**Distance to the site's neighbours and change in volume per atom across point defects in crystals that contain carbon**

Here we have 7 point defects in crystals that contain carbon, and for each one the distance to the site's neighbours and change in volume per atom were calculated with rVV10, using the unnamed code.

\begin{tabular}{lrrrr}
\hline
crystal & crystal structure & defect & mean distance to neighbours (Å) & change in volume (\%) \\
\hline
HgCN2 & P2\_1/c & Zn-doped, cell of 32 atoms & 2.0053 & -2.6 \\
GeSn6C5 & P3m1 & As-doped, cell of 36 atoms & 2.6401 & 4.2 \\
SnC & P6\_3mc & 6.25\% V, +0.8\% biaxial strain in the (0001) plane & 2.0349 & -0.8 \\
Ti2Te2C & I4/mmm & As-doped, cell of 25 atoms & 2.6166 & -1.1 \\
SrC2 & I4/mmm & Ba-doped, cell of 24 atoms & 3.0159 & 2.7 \\
C & R-3m & 6.25\% S & 1.7206 & 7.9 \\
B2TeC & R3m & Se-doped, cell of 28 atoms & 2.0055 & -1.5 \\
\hline
\end{tabular}

Of all the crystals here, the distance to the site's neighbours is largest for Ba-doped SrC2 (3.0159 Å) and smallest for C with 6.25% S (1.7206 Å). Sorting by distance to the site's neighbours leaves the changes in volume per atom scattered, so for this set there is no clear link between them.